## A table of distance to the site's neighbours and change in volume per atom for aluminium-doped crystals

The table below lists the distance to the site's neighbours and change in volume per atom of 6 aluminium-doped crystals, all calculated with HSE06 in the unnamed code.

| crystal | crystal structure | defect | mean distance to neighbours (Å) | change in volume (%) |
|---|---|---|---|---|
| ZnBe6Ni | R-3m | Al-doped, cell of 32 atoms | 2.531 | 3.43 |
| WSi2 | I4/mmm | Al-doped, cell of 27 atoms | 2.648 | 0.92 |
| Ta5Si3 | I4/mcm | Al-doped, cell of 32 atoms | 2.791 | 0.63 |
| V2GaC | P6_3/mmc | Al-doped, cell of 32 atoms | 2.797 | 0.02 |
| Ag | fcc | Al-doped, cell of 27 atoms | 2.897 | -0.46 |
| CdSbO3 | R3 | Al-doped, cell of 40 atoms | 2.068 | -1.98 |

The largest change in volume per atom in this table is that of Al-doped ZnBe6Ni, 3.43 %, while the smallest is that of Al-doped CdSbO3, -1.98 %. Sorting the table by change in volume per atom does not put the distance to the site's neighbours into any recognisable order.